### Calculated minimum direct gap, formation energy, effective electron mass and volume per atom of crystals of space group P-4m2

For 11 crystals of space group P-4m2, we calculated the minimum direct gap, formation energy, effective electron mass and volume per atom with PBEsol, using GPAW. The results are collected in the table below.

```json
[
  {"crystal": "ZrHf3O8", "minimum direct gap (eV)": 4.288, "formation energy (eV/atom)": -3.524, "electron mass (mₑ)": 0.9, "volume per atom (Å³)": 10.9},
  {"crystal": "LaTaO4", "minimum direct gap (eV)": 2.474, "formation energy (eV/atom)": -2.965, "electron mass (mₑ)": 0.8, "volume per atom (Å³)": 12.3},
  {"crystal": "ScZnAlC2", "minimum direct gap (eV)": 0.522, "formation energy (eV/atom)": 0.344, "electron mass (mₑ)": 0.5, "volume per atom (Å³)": 13.2},
  {"crystal": "Y2TaNbO8", "minimum direct gap (eV)": 2.356, "formation energy (eV/atom)": -3.201, "electron mass (mₑ)": 0.5, "volume per atom (Å³)": 14.5},
  {"crystal": "ScAlAs2", "minimum direct gap (eV)": 1.210, "formation energy (eV/atom)": -0.558, "electron mass (mₑ)": 0.5, "volume per atom (Å³)": 25.3},
  {"crystal": "ZrHf2SnO8", "minimum direct gap (eV)": 2.624, "formation energy (eV/atom)": -3.045, "electron mass (mₑ)": 0.4, "volume per atom (Å³)": 11.1},
  {"crystal": "CaZnO2", "minimum direct gap (eV)": 1.841, "formation energy (eV/atom)": -2.103, "electron mass (mₑ)": 0.3, "volume per atom (Å³)": 12.9},
  {"crystal": "ScZnInC2", "minimum direct gap (eV)": 0.427, "formation energy (eV/atom)": 0.514, "electron mass (mₑ)": 0.2, "volume per atom (Å³)": 15.0},
  {"crystal": "RbSrInP2", "minimum direct gap (eV)": 0.616, "formation energy (eV/atom)": -0.431, "electron mass (mₑ)": 0.2, "volume per atom (Å³)": 35.8},
  {"crystal": "LiIn3P2Te2", "minimum direct gap (eV)": 0.709, "formation energy (eV/atom)": -0.380, "electron mass (mₑ)": 0.1, "volume per atom (Å³)": 28.4},
  {"crystal": "AlGa2As3", "minimum direct gap (eV)": 0.801, "formation energy (eV/atom)": -0.347, "electron mass (mₑ)": 0.1, "volume per atom (Å³)": 23.0}
]
```

The minimum direct gap and the volume per atom broadly move in opposite directions: a larger minimum direct gap usually goes with a smaller volume per atom. An example that departs from the trend is ScAlAs2. Its minimum direct gap of 1.210 eV lies above the 0.522 eV of ScZnAlC2, yet its volume per atom is larger: 25.3 Å³ against 13.2 Å³.